### Bulk modulus and shear modulus across crystals of space group Immm

Here are 14 crystals of space group Immm with their bulk modulus and shear modulus. The values come from r2SCAN calculations run in VASP 6.6.1.

```json
[
  {"crystal": "Sr3As2", "bulk modulus (GPa)": 27.6, "shear modulus (GPa)": 12.04},
  {"crystal": "Ba5Se4S", "bulk modulus (GPa)": 39.9, "shear modulus (GPa)": 23.45},
  {"crystal": "Sc2Se3", "bulk modulus (GPa)": 52.2, "shear modulus (GPa)": 34.91},
  {"crystal": "Ca5Se4S", "bulk modulus (GPa)": 53.6, "shear modulus (GPa)": 37.23},
  {"crystal": "Mg5Se4S", "bulk modulus (GPa)": 69.5, "shear modulus (GPa)": 48.72},
  {"crystal": "Sr2CuO3", "bulk modulus (GPa)": 107.9, "shear modulus (GPa)": 60.77},
  {"crystal": "Ca2CuO3", "bulk modulus (GPa)": 125.2, "shear modulus (GPa)": 71.26},
  {"crystal": "VNi2", "bulk modulus (GPa)": 232.2, "shear modulus (GPa)": 90.69},
  {"crystal": "Y2AlN3", "bulk modulus (GPa)": 180.5, "shear modulus (GPa)": 98.75},
  {"crystal": "Ni2Mo", "bulk modulus (GPa)": 253.7, "shear modulus (GPa)": 99.83},
  {"crystal": "VPt2", "bulk modulus (GPa)": 271.2, "shear modulus (GPa)": 121.51},
  {"crystal": "AlIn2N3", "bulk modulus (GPa)": 206.5, "shear modulus (GPa)": 124.46},
  {"crystal": "YSc4N5", "bulk modulus (GPa)": 205.1, "shear modulus (GPa)": 156.44},
  {"crystal": "AlGa2N3", "bulk modulus (GPa)": 256.5, "shear modulus (GPa)": 181.41}
]
```

VPt2 has the highest bulk modulus in the table at 271.2 GPa, and Sr3As2 the lowest at 27.6 GPa. As a rule, though with exceptions, the shear modulus is higher where the bulk modulus is higher. Compare Ni2Mo and YSc4N5: Ni2Mo has a bulk modulus of 253.7 GPa and YSc4N5 one of 205.1 GPa, so Ni2Mo has the higher bulk modulus. Its shear modulus is lower, though: 99.83 GPa for Ni2Mo, 156.44 GPa for YSc4N5. Splitting the table: 4 crystals contain selenium, and their mean bulk modulus is 53.8 GPa, against 186.6 GPa for the remaining ones. A similar bulk modulus doesn't mean a similar shear modulus. Ni2Mo has 253.7 GPa and AlGa2N3 has 256.5 GPa, but their shear modulus comes out at 99.83 GPa and 181.41 GPa.